Computed values of formation energy, density, mean nearest-neighbour distance and band gap for crystals that contain scandium

The following table gives 15 crystals that contain scandium together with their formation energy, density, mean nearest-neighbour distance and band gap, as obtained from PBEsol calculations run in the unnamed plane-wave code.

<table>
<tr><th>crystal</th><th>structure</th><th>formation energy (eV/atom)</th><th>density (g/cm³)</th><th>mean nearest-neighbour distance (Å)</th><th>band gap (eV)</th></tr>
<tr><td>LaY2ScO6</td><td>P3m1</td><td>-3.484</td><td>5.7</td><td>2.24</td><td>3.532</td></tr>
<tr><td>LaScAl2O6</td><td>R32</td><td>-3.283</td><td>5.4</td><td>1.96</td><td>3.791</td></tr>
<tr><td>YScSi2O7</td><td>C2/m</td><td>-3.277</td><td>3.8</td><td>1.73</td><td>4.675</td></tr>
<tr><td>SrSc2NbO6</td><td>Pmc2_1</td><td>-3.099</td><td>5.2</td><td>2.10</td><td>0.000</td></tr>
<tr><td>LaScIn2O6</td><td>R32</td><td>-2.421</td><td>6.4</td><td>2.09</td><td>2.776</td></tr>
<tr><td>ScVPb2O6</td><td>Amm2</td><td>-2.232</td><td>7.5</td><td>1.95</td><td>1.978</td></tr>
<tr><td>Sc5InN6</td><td>P-3m1</td><td>-1.679</td><td>5.2</td><td>2.24</td><td>0.273</td></tr>
<tr><td>YScAsTe</td><td>Cm</td><td>-1.452</td><td>5.8</td><td>2.78</td><td>0.000</td></tr>
<tr><td>ScGaN2</td><td>P3m1</td><td>-1.120</td><td>4.6</td><td>2.00</td><td>2.229</td></tr>
<tr><td>Sc4AlGa2InN8</td><td>P2/m</td><td>-1.116</td><td>5.6</td><td>2.13</td><td>0.779</td></tr>
<tr><td>Y2Sc2In3N7</td><td>Imm2</td><td>-0.998</td><td>6.6</td><td>2.30</td><td>1.169</td></tr>
<tr><td>Sc3GaIn2N6</td><td>P3m1</td><td>-0.954</td><td>5.1</td><td>2.07</td><td>0.964</td></tr>
<tr><td>ScInN2</td><td>Pmn2_1</td><td>-0.842</td><td>5.3</td><td>2.10</td><td>1.525</td></tr>
<tr><td>Sc2In2As3N</td><td>I4/mmm</td><td>-0.542</td><td>6.0</td><td>2.46</td><td>0.000</td></tr>
<tr><td>LiSc2Rh</td><td>Heusler</td><td>-0.529</td><td>4.9</td><td>2.81</td><td>0.000</td></tr>
</table>

As a rule, though not without exceptions, the crystals whose band gap is larger have a smaller mean nearest-neighbour distance. Not every pair follows this pattern. Compare LaY2ScO6 and Sc3GaIn2N6: LaY2ScO6 has the larger band gap, 3.532 eV to 0.964 eV, and still its mean nearest-neighbour distance, 2.24 Å, is larger than the 2.07 Å of Sc3GaIn2N6. The 3 crystals that contain lanthanum have a mean band gap of 3.366 eV, while the rest average 1.133 eV.